Mean nearest-neighbour distance and density of crystals of four elements

I ran PET-MAD-S 1.6 calculations in UPET for 10 crystals of four elements, and the table gives the resulting mean nearest-neighbour distance and density. The mean atomic mass was not a result of the calculations but followed from the formula. Whether all of these crystals can be made was not something the calculations could show, and a few exist only on paper.

```
crystal      structure  mean nearest-neighbour distance (Å)  mean atomic mass (u)  density (g/cm³)
GaInC3N6           R3c                                1.383                  27.7             3.67
SrCaNF             R3m                                2.511                  40.2             3.88
Na2PdI2Br4      I4/mmm                                2.798                  80.6             4.26
Ga2In3Sb2P3         Cm                                2.533                  82.0             5.06
Li2Pd3SN8         R-3m                                1.870                  34.1             5.38
Hf2WMoO10           Pm                                1.874                  56.9             7.31
TaNbAg2O6           R3                                2.019                  58.6             8.04
Hg3PbTe2Se2        R3m                                2.979                 152.8             9.19
Al7NiPt2Ru4       P4mm                                2.556                  74.4             9.26
HfW2MoSi5           Cm                                2.563                  86.9             9.92
```

Of all the crystals in the table, Hg3PbTe2Se2 came out with the largest mean nearest-neighbour distance, 2.979 Å, while GaInC3N6 came out with the smallest mean nearest-neighbour distance, 1.383 Å. Crystals with a higher mean atomic mass mostly had a larger mean nearest-neighbour distance as well. Ga2In3Sb2P3 and Na2PdI2Br4 did not fit this. The mean atomic mass of Ga2In3Sb2P3 was higher (82.0 u against 80.6 u), but its mean nearest-neighbour distance was smaller, 2.533 Å against 2.798 Å.